# Calculated volume per atom, density and density of states near the Fermi level for crystals of space group P-3m1

The numbers below are calculated, not measured. They give volume per atom, density and density of states near the Fermi level for 9 crystals of space group P-3m1, from WC runs in SIESTA 5.4.2. I didn't calculate the mean atomic mass. It's taken from the formula of each crystal.

| crystal | volume per atom (Å³) | density (g/cm³) | mean atomic mass (u) | DOS within 0.2 eV of the Fermi level (states/eV per atom) |
|---|---|---|---|---|
| Al3Co2 | 13.47 | 4.9 | 39.8 | 0.790 |
| HfTi2C3 | 10.80 | 8.0 | 51.7 | 0.147 |
| Zr2RuN3 | 11.03 | 8.2 | 54.3 | 0.334 |
| Hf2TiN3 | 10.80 | 11.4 | 74.5 | 0.335 |
| ZnAu2SnO4 | 14.07 | 9.5 | 80.3 | 0.662 |
| Zn3TeSe2 | 19.61 | 6.8 | 80.3 | 0.212 |
| Cd3TeSe2 | 23.63 | 7.3 | 103.8 | 0.214 |
| InCuSn2 | 23.51 | 7.3 | 103.9 | 0.366 |
| CuPtSb2 | 20.22 | 10.3 | 125.5 | 0.352 |

I see no clear link between density of states near the Fermi level and volume per atom in this table. For density of states near the Fermi level, Al3Co2 is at the top with 0.790 states/eV per atom. HfTi2C3 is at the bottom with 0.147 states/eV per atom.